Computed band gap and ionisation energy of films with (10-10) faces

The table lists the band gap and ionisation energy of 8 films with (10-10) faces, calculated with HSE06 in the unnamed code. The calculations start from structures already relaxed with r2SCAN.

| crystal | crystal structure | film | band gap (eV) | ionisation energy (eV) |
|---|---|---|---|---|
| Sc2InN3(10-10) | P-3m1 | 11.1 Å | 0.84 | 4.0 |
| Ge(10-10) | P6_3/mmc | 13.9 Å, H-capped | 1.24 | 4.6 |
| In6SbAs2P3(10-10) | P31m | 13.0 Å | 1.45 | 5.3 |
| GaIn5N6(10-10) | P31m | 10.4 Å | 1.27 | 5.7 |
| CdCN2(10-10) | R-3m | 6.1 Å | 1.61 | 5.9 |
| AlP(10-10) | wurtzite | 6.7 Å | 2.60 | 6.3 |
| MoBiF6(10-10) | R-3 | 4.9 Å | 3.16 | 6.3 |
| ThNa2F6(10-10) | P-62m | 15.6 Å | 8.51 | 9.3 |

Sc2InN3(10-10) shows the lowest ionisation energy, 4.0 eV, and ThNa2F6(10-10) the highest, 9.3 eV. In most pairs of crystals, the one with the larger band gap also has the higher ionisation energy. Compare In6SbAs2P3(10-10) with GaIn5N6(10-10): In6SbAs2P3(10-10) has the larger band gap (1.45 eV versus 1.27 eV) but the lower ionisation energy (5.3 eV versus 5.7 eV). Crystals that contain indium (3 of them) reach a mean ionisation energy of 5.0 eV, against 6.5 eV for the rest.